The table lists 9 crystals of space group Pmm2 together with their Young's modulus and transverse speed of sound, as calculated with PBEsol in VASP 6.6.1. The mean atomic mass is not a calculated result. It follows directly from the formula.

| crystal | mean atomic mass (u) | Young's modulus (GPa) | transverse speed of sound (km/s) |
|---|---|---|---|
| Zn4TeSe3 | 78.25 | 71.5 | 2.2 |
| AlIn3N4 | 53.43 | 169.3 | 3.2 |
| AlIn3Sb4 | 107.31 | 56.9 | 2.0 |
| TaVN2 | 64.98 | 613.1 | 4.8 |
| MgZnTeSe | 74.06 | 47.6 | 2.0 |
| AlIn3As4 | 83.89 | 75.6 | 2.4 |
| Ta2NbVC4 | 69.22 | 548.4 | 4.5 |
| AlIn3P4 | 61.92 | 90.6 | 2.9 |
| AlNi2Cu | 51.98 | 188.4 | 3.1 |

Where the Young's modulus is higher, the transverse speed of sound is usually higher too. Compare AlNi2Cu with AlIn3N4. The Young's modulus is higher for AlNi2Cu (188.4 GPa against 169.3 GPa), but the transverse speed of sound of AlNi2Cu is lower (3.1 km/s against 3.2 km/s).